# Birefringence and static permittivity across crystals that contain sulfur

The table below lists the birefringence and static permittivity of 20 crystals that contain sulfur, all calculated with r2SCAN+D4 in the unnamed plane-wave code.

| crystal | structure | birefringence, extraordinary less ordinary index | static relative permittivity |
|---|---|---|---|
| BaSrCu2S2F2 | P4mm | -0.343 | 12.52 |
| Mg2GaAgS4 | I-42m | -0.064 | 7.24 |
| Al2TeS2 | I4_1md | -0.051 | 7.42 |
| KMg2InS4 | I-42m | -0.040 | 7.56 |
| Zn2GaAgS4 | I-42m | -0.021 | 8.72 |
| Zn3CdS4 | P-43m | 0.000 | 8.65 |
| BeS | zinc blende | 0.000 | 7.02 |
| ZnS | zinc blende | 0.000 | 8.40 |
| ZnCd3S4 | P-43m | 0.000 | 8.91 |
| CdS | zinc blende | 0.000 | 8.93 |
| Be4SO3 | P-43m | 0.000 | 9.16 |
| Zn4SeS3 | P-43m | 0.000 | 8.66 |
| Be4S3O | P-43m | 0.000 | 8.37 |
| Mg6SeS5 | P-62m | 0.003 | 13.16 |
| MgS | NiAs type | 0.004 | 12.68 |
| Be2GaCuS4 | I-42m | 0.022 | 8.35 |
| LiMg2InS4 | I-42m | 0.026 | 6.78 |
| Be2InCuS4 | I-42m | 0.059 | 8.91 |
| LiGaS2 | I-42d | 0.061 | 7.25 |
| AlAgS2 | P6_3/mmc | 0.245 | 9.39 |

There is no clear trend linking static permittivity and birefringence among the entries here.